The table lists the band gap and surface energy of 8 films with (100) faces, calculated with PBEsol in VASP.

| crystal | crystal structure | film | band gap (eV) | surface energy (J/m²) |
|---|---|---|---|---|
| CsCuO(100) | Cmcm | 5.9 Å | 0.762 | 0.185 |
| Ga3AsP2(100) | Imm2 | 3.9 Å | 1.669 | 0.647 |
| AlIn2Cu3O6(100) | C2/m | 7.0 Å | 0.162 | 1.790 |
| Sr5TeSe4(100) | I4/m | 14.9 Å | 1.831 | 0.535 |
| Ni5Pt(100) | C2/m | 6.1 Å | 0.000 | 2.444 |
| SiC(100) | Pmma | 6.0 Å | 0.000 | 1.987 |
| CeRu2Si2(100) | I4/mmm | 4.2 Å | 0.000 | 2.208 |
| Zr2InCo2(100) | P4/mbm | 3.5 Å | 0.000 | 1.887 |

When we move to crystals whose surface energy is higher, the band gap mostly becomes smaller. Compare Ga3AsP2(100) with CsCuO(100): the surface energy is 0.647 J/m² for Ga3AsP2(100) and 0.185 J/m² for CsCuO(100), while the band gap is 1.669 eV and 0.762 eV. So the crystal with the higher surface energy here has the larger band gap.